The following table holds 7 films with (111) faces together with their net spin moment per atom and surface energy, all calculated by me with PBE in GPAW.

```
crystal     crystal structure    film  net moment per atom (μB)  surface energy (J/m²)
FeSi2(111)           fluorite  15.6 Å                      0.00                    1.4
Co3Ag(111)         Cu3Au type   6.4 Å                      1.35                    1.4
Ti3Ag(111)         Cu3Au type   4.7 Å                      0.34                    1.6
CeB6(111)               Pm-3m   4.8 Å                      0.09                    1.7
Co3Cu(111)         Cu3Au type   8.2 Å                      1.32                    1.8
Co(111)                   fcc  12.2 Å                      1.68                    2.1
Fe(111)                   bcc  12.2 Å                      2.38                    2.8
```

In most cases, the crystal with the higher surface energy also has the larger net spin moment per atom. The tendency does not hold for CeB6(111) and Co3Ag(111): although the surface energy of CeB6(111) (1.7 J/m²) is higher than that of Co3Ag(111) (1.4 J/m²), the net spin moment per atom of CeB6(111) (0.09 μB) is smaller than that of Co3Ag(111) (1.35 μB).